For this exercise we took 17 crystals that contain cobalt and calculated their maximum atomic spin moments with PBE, using FLEUR MaX-R8.1. The results are in the table. All structures had been relaxed with PBEsol before we ran the calculations described here. Unlike the other columns, the mean atomic mass needed no calculation. We worked it out from the formula.

```
crystal	mean atomic mass (u)	max. spin moment of an atom (μB)
CoCu (P4/mmm)	61.2	1.673
FeCo (CsCl type)	57.4	2.749
Co3Ni3N2 (P321)	47.6	0.619
Co3Cu2 (C2/m)	60.8	1.645
Co6Ir (Cmcm)	78.0	1.790
CoNi2Pt3 (P4/mmm)	126.9	1.929
FeCoB (Cm)	41.9	1.996
FeCo3Ni3Pd2 (P31m)	69.1	2.793
FeCo2 (CdI2 type)	57.9	2.359
Co2NiAg (P3m1)	71.1	1.737
CoAg (P2/m)	83.4	1.780
Fe4Co3Ni (P4/mmm)	57.4	2.755
CoPt5Si2Ge (Pm)	129.2	0.540
AlCo2Ag3 (P2/m)	78.1	1.089
Co2Si (Pnma)	48.7	0.277
VCo3 (I4/mmm)	56.9	1.008
ZrCo2Pt2 (I4/mmm)	119.8	1.651
```

In this set of crystals, the maximum atomic spin moment told us little about the mean atomic mass. We saw no clear pattern between them. With a maximum atomic spin moment of 1.645 μB, Co3Cu2 was almost level with ZrCo2Pt2 at 1.651 μB. The mean atomic mass, however, was 60.8 u for Co3Cu2 and 119.8 u for ZrCo2Pt2. The largest maximum atomic spin moment in the table belonged to FeCo3Ni3Pd2, with 2.793 μB, and the smallest to Co2Si, with 0.277 μB. We split the table into two groups. The 5 crystals that contain iron had a mean maximum atomic spin moment of 2.530 μB, and the rest had a mean of 1.312 μB.